For this sheet I ran HSE06@PBE calculations in GPAW on 17 point defects in crystals that contain nitrogen. The table gives the resulting gap between filled and empty levels and maximum atomic spin moment. Before these calculations, I relaxed the crystal structures with LDA.

```
crystal    crystal structure                                                                defect  gap between filled and empty levels (eV)  max. spin moment of an atom (μB)
Ge3N4                 P6_3/m                                      N interstitial, cell of 29 atoms                                       2.1                             0.290
Ga3AlN4                 Cmm2   Al vacancy, +1% biaxial strain in the (110) plane, cell of 31 atoms                                       1.0                             0.227
Si5GeN8                   Pm                                             C-doped, cell of 42 atoms                                       2.3                             0.225
GaN              zinc blende                                          Ga vacancy, cell of 31 atoms                                       1.0                             0.224
GaAl3N4                P-43m                                          Al vacancy, cell of 31 atoms                                       1.2                             0.224
Si2GeN4               P2_1/m                                             C-doped, cell of 28 atoms                                       2.0                             0.222
MgGeN2                Pna2_1                                                               6.25% C                                       1.9                             0.220
Si3N4                  I-43d                                             C-doped, cell of 28 atoms                                       2.2                             0.220
Al5GaN6                   Cm                            Al vacancy (site 5 of 5), cell of 35 atoms                                       0.8                             0.219
Mg2SiSnN4                I-4                                      N interstitial, cell of 33 atoms                                       2.2                             0.203
MgSiN2                Pna2_1                                             C-doped, cell of 32 atoms                                       1.6                             0.194
InB2N3                     –                                    N vacancy, sheet, cell of 23 atoms                                       1.6                             0.188
Si2N2O                Cmc2_1                                            Cl-doped, cell of 30 atoms                                       1.1                             0.167
Al2GaInN4              P-42m                                      N interstitial, cell of 33 atoms                                       2.1                             0.165
Si9Ge3N16                 P1                            N vacancy (site 8 of 16), cell of 27 atoms                                       1.3                             0.163
SiGeN2O                   Cm                   N vacancy (next to 2 Ge and 1 Si), cell of 29 atoms                                       1.1                             0.119
AlBN2                  P-4m2  N vacancy, −1.2% biaxial strain in the (001) plane, cell of 63 atoms                                       1.1                             0.054
```

The gap between filled and empty levels is largest for C-doped Si5GeN8, with 2.3 eV, and smallest for the Al vacancy in Al5GaN6, with 0.8 eV. No clear tendency links the gap between filled and empty levels to the maximum atomic spin moment among these crystals. The maximum atomic spin moment is nearly the same for the N interstitial in Al2GaInN4 and the N vacancy in Si9Ge3N16 (0.165 μB and 0.163 μB), yet their gaps between filled and empty levels differ clearly: 2.1 eV and 1.3 eV.